Table of distance to the site's neighbours and maximum atomic spin moment for point defects in crystals that contain cobalt

We list 14 point defects in crystals that contain cobalt in the table below. Each row shows the distance to the site's neighbours and maximum atomic spin moment of one crystal. These values were computed with PBEsol in VASP.

```json
[
  {"crystal": "Ti3Co3SiGe2", "crystal structure": "P-62m", "defect": "11.1% Ru", "mean distance to neighbours (Å)": 2.6615, "max. spin moment of an atom (μB)": 0.31},
  {"crystal": "Co4PdPt3", "crystal structure": "Pmmm", "defect": "16.7% Al", "mean distance to neighbours (Å)": 2.6147, "max. spin moment of an atom (μB)": 1.69},
  {"crystal": "Li6CoCl8", "crystal structure": "Fm-3m", "defect": "Ni-doped, cell of 30 atoms", "mean distance to neighbours (Å)": 2.4168, "max. spin moment of an atom (μB)": 2.29},
  {"crystal": "FeCoB2", "crystal structure": "Amm2", "defect": "25% Ni, +2% biaxial strain in the (100) plane", "mean distance to neighbours (Å)": 2.1479, "max. spin moment of an atom (μB)": 0.96},
  {"crystal": "Co5PdPt4", "crystal structure": "P4/mmm", "defect": "25% Au", "mean distance to neighbours (Å)": 2.6878, "max. spin moment of an atom (μB)": 1.83},
  {"crystal": "CoNiPt", "crystal structure": "P3m1", "defect": "25% Cu", "mean distance to neighbours (Å)": 2.5882, "max. spin moment of an atom (μB)": 1.81},
  {"crystal": "Co3PtSi4", "crystal structure": "R3", "defect": "25% Ni", "mean distance to neighbours (Å)": 2.5856, "max. spin moment of an atom (μB)": 0.30},
  {"crystal": "MnGaCo2", "crystal structure": "Heusler", "defect": "Ge-doped, cell of 32 atoms", "mean distance to neighbours (Å)": 2.4196, "max. spin moment of an atom (μB)": 2.75},
  {"crystal": "Al2CoAg", "crystal structure": "P4/mmm", "defect": "12.5% Ni, −3% biaxial strain in the (001) plane", "mean distance to neighbours (Å)": 2.4512, "max. spin moment of an atom (μB)": 0.38},
  {"crystal": "CoPd", "crystal structure": "P3m1", "defect": "6.25% Fe", "mean distance to neighbours (Å)": 2.6274, "max. spin moment of an atom (μB)": 2.93},
  {"crystal": "Co", "crystal structure": "hcp", "defect": "Ni-doped, cell of 36 atoms", "mean distance to neighbours (Å)": 2.4467, "max. spin moment of an atom (μB)": 1.61},
  {"crystal": "FeCo4Ni3", "crystal structure": "P3m1", "defect": "6.25% Ga", "mean distance to neighbours (Å)": 2.4683, "max. spin moment of an atom (μB)": 1.76},
  {"crystal": "Fe2CoNiB4", "crystal structure": "Pm", "defect": "25% Ga", "mean distance to neighbours (Å)": 2.2415, "max. spin moment of an atom (μB)": 0.00},
  {"crystal": "LaCo2P2", "crystal structure": "I4/mmm", "defect": "25% Ni", "mean distance to neighbours (Å)": 2.2190, "max. spin moment of an atom (μB)": 0.55}
]
```

The largest maximum atomic spin moment belongs to CoPd with 6.25% Fe. The smallest maximum atomic spin moment belongs to Fe2CoNiB4 with 25% Ga. No clear link between the maximum atomic spin moment and the distance to the site's neighbours appears in this table. Consider the 3 crystals that contain palladium. Their maximum atomic spin moment has a mean of 2.15 μB. The other crystals have a mean maximum atomic spin moment of 1.16 μB.